**Calculated longitudinal speed of sound and maximum zone-centre phonon frequency without LO shift of crystals of space group P4/mmm**

Here we compare 9 crystals of space group P4/mmm in terms of their longitudinal speed of sound and maximum zone-centre phonon frequency without LO shift. The values were computed with PET-MAD-S 1.6, using UPET.

| crystal | longitudinal speed of sound (km/s) | max. phonon at Γ, no LO shift (cm⁻¹) |
|---|---|---|
| Pt5SnPb | 3.484 | 170.0 |
| ZnSnTeSe | 3.795 | 113.5 |
| RbNaF2 | 4.294 | 296.3 |
| Zr2TiIn | 4.424 | 204.0 |
| TiAgRu2 | 4.902 | 244.8 |
| Ti3Ru2W | 5.311 | 345.2 |
| VZn6Mo | 5.380 | 268.7 |
| In2CN | 5.762 | 476.7 |
| Zr2CN | 7.854 | 476.2 |

On the whole, the maximum zone-centre phonon frequency without LO shift is higher in crystals whose longitudinal speed of sound is higher, although not in every case. One exception is TiAgRu2: its longitudinal speed of sound of 4.902 km/s is higher than that of RbNaF2 (4.294 km/s), but its maximum zone-centre phonon frequency without LO shift, 244.8 cm⁻¹, is lower than the 296.3 cm⁻¹ of RbNaF2.